## Degree of spin polarisation near the Fermi level, net spin moment per atom and density of states near the Fermi level of crystals of space group P4/mmm that contain nickel, calculated values

For 9 crystals of space group P4/mmm that contain nickel, the degree of spin polarisation near the Fermi level, net spin moment per atom and density of states near the Fermi level listed here were obtained from calculations with PBEsol, carried out in VASP 6.6.1.

```
crystal	degree of spin polarisation (%)	net moment per atom (μB)	DOS within 0.2 eV of the Fermi level (states/eV per atom)
Fe3Ni	55.1	2.066	1.15
Fe4Co5Ni	65.5	1.968	0.88
Fe5CoNiPt	40.5	1.905	1.01
Fe4Ni3Pt	34.9	1.587	0.65
ZnFe2Ni	32.3	1.349	0.66
ZnCr2Ni	12.5	1.110	1.23
FeCoNi5Pd	77.8	1.025	1.33
MnAlNi6	16.8	0.628	0.94
ZnNiPt2	0.5	0.094	1.02
```

At the upper end of the range in density of states near the Fermi level stands FeCoNi5Pd, with 1.33 states/eV per atom. At the lower end stands Fe4Ni3Pt, with 0.65 states/eV per atom. The values of the net spin moment per atom and those of the density of states near the Fermi level vary independently of one another, as far as this table shows.